This page collects the distance to the site's neighbours, density of states near the Fermi level and change in volume per atom of 7 point defects in crystals that contain vanadium, as calculated with LDA in VASP.

\begin{tabular}{lrrrrr}
\hline
crystal & crystal structure & defect & mean distance to neighbours (Å) & DOS within 0.4 eV of the Fermi level (states/eV per atom) & change in volume (\%) \\
\hline
VO2 & rutile & 25\% W & 1.95 & 0.666 & 4.30 \\
VMnO4 & Cmmm & Sn-doped, cell of 24 atoms & 2.03 & 0.430 & 3.87 \\
TiVO4 & Pmn2\_1 & 12.5\% Cl & 2.41 & 0.411 & 8.96 \\
VNi2 & Immm & 25\% Pt & 2.55 & 0.804 & 8.48 \\
V3Ir & Pm-3n & Fe-doped, cell of 32 atoms & 2.57 & 0.792 & -1.06 \\
TiVSi2 & Pmmm & 25\% W & 2.71 & 0.646 & 1.99 \\
Ta3VSi4 & Pmm2 & 8.33\% W & 2.76 & 0.458 & -0.51 \\
\hline
\end{tabular}

Knowing the change in volume per atom of a crystal in this table tells one little about its density of states near the Fermi level.